The table lists the density of states near the Fermi level and maximum shift of a host atom of 13 point defects in crystals that contain aluminium, calculated with r2SCAN in VASP 6.6.1.

| crystal | crystal structure | defect | DOS within 0.4 eV of the Fermi level (states/eV per atom) | max. shift of a host atom (Å) |
|---|---|---|---|---|
| HfTaAlC | P-3m1 | C vacancy (next to 6 Ta), cell of 31 atoms | 0.4 | 0.027 |
| ScAl2P3 | P-6m2 | Al-on-Sc antisite, cell of 24 atoms | 0.2 | 0.036 |
| NbAlRu2 | Heusler | Ru-on-Al antisite, cell of 32 atoms | 0.3 | 0.037 |
| TiTa3Al2C2 | P3m1 | Al-on-Ta antisite (site 1 of 3), cell of 32 atoms | 0.3 | 0.051 |
| V2AlC | P6_3/mmc | V vacancy, cell of 31 atoms | 0.5 | 0.056 |
| TiTa2NbAl12 | Pmmm | Al vacancy (site 5 of 6), cell of 31 atoms | 0.3 | 0.063 |
| BaAl4 | I4/mmm | Ba vacancy, cell of 44 atoms | 0.3 | 0.066 |
| SrAl4 | I4/mmm | Al vacancy (4-fold site), cell of 44 atoms | 0.3 | 0.104 |
| Al2CoRu | P4/mmm | Al-on-Ru antisite, cell of 32 atoms | 0.4 | 0.115 |
| AlPt | P2_13 | Al-on-Pt antisite, cell of 32 atoms | 0.2 | 0.144 |
| Ti2AlCu | Pmmm | Ti-on-Cu antisite, cell of 32 atoms | 0.9 | 0.147 |
| SrAl2Si2 | P-3m1 | Si-on-Al antisite, cell of 30 atoms | 0.1 | 0.160 |
| YAl3 | P6_3/mmc | Al interstitial, cell of 25 atoms | 0.3 | 0.874 |

The data show no evident relation between the density of states near the Fermi level and the maximum shift of a host atom. Values of maximum shift of a host atom range from 0.027 Å for the C vacancy in HfTaAlC to 0.874 Å for the Al interstitial in YAl3.